Values of minimum optical phonon frequency and density for 8 crystals that contain zirconium are given below. They were computed with CP2K using rev-vdW-DF2.

| crystal | structure | min. optical phonon at Γ (cm⁻¹) | density (g/cm³) |
|---|---|---|---|
| ZrHfO4 | I-4m2 | 119.7 | 6.5 |
| ZrAg | P4/nmm | 126.8 | 8.3 |
| SrZrO3 | cubic perovskite | -61.8 | 5.2 |
| ZrHfS4 | I-4m2 | 44.4 | 4.8 |
| ZrSiN2 | P4/mmm | -358.3 | 5.3 |
| ZrSeS | P3m1 | 112.9 | 4.7 |
| ZrPtSe2S2 | P-3m1 | 28.9 | 6.5 |
| ZrSnSe2S2 | P2/m | 34.2 | 4.8 |

Among the crystals listed, density is highest for ZrAg and lowest for ZrSeS, with 8.3 g/cm³ and 4.7 g/cm³ respectively. Density and minimum optical phonon frequency show no clear relation in this table. The 4 crystals that contain sulfur have a mean density of 5.2 g/cm³. For the others, the mean is 6.3 g/cm³.

Negative values in the phonon frequency table denote imaginary frequencies. A structure with an imaginary frequency is not stable in the given form.